This section treats 12 point defects in crystals that contain oxygen. The table gives their gap between filled and empty levels and maximum atomic spin moment, each computed with r2SCAN in Quantum ESPRESSO. Before these calculations, we relax the crystal structures with PBEsol.

```
crystal    crystal structure                                           defect  gap between filled and empty levels (eV)  max. spin moment of an atom (μB)
NaHO                  P2_1/m  25% F, +0.75% biaxial strain in the (010) plane                                      1.73                             0.364
MoO3                  P2_1/c                       Rh-doped, cell of 32 atoms                                      0.68                             0.902
BaSrHf2O6               Cmmm                                          16.7% N                                      0.21                             0.649
Na2NiO2                 Immm  25% Al, −0.5% biaxial strain in the (100) plane                                      0.00                             0.965
KYSO                    Pmm2                      K vacancy, cell of 31 atoms                                      0.75                             0.339
Sr6HfO8                Fm-3m                                         12.5% Br                                      0.19                             0.022
TiSiN2O                   Cc                                           25% Cl                                      0.50                             0.396
BaZrO3      cubic perovskite                                          16.7% N                                      0.00                             0.719
LaTaO4                Cmc2_1                       Hf-doped, cell of 24 atoms                                      0.00                             0.113
TiO2                P4_2/mnm                        V-doped, cell of 24 atoms                                      0.32                             0.795
BaSrTi2O6                R3m                                          16.7% N                                      0.00                             0.655
Cs2O                    R-3m    25% F, +2% biaxial strain in the (0001) plane                                      0.00                             0.010
```

Knowing the maximum atomic spin moment of a crystal in this table tells little about its gap between filled and empty levels.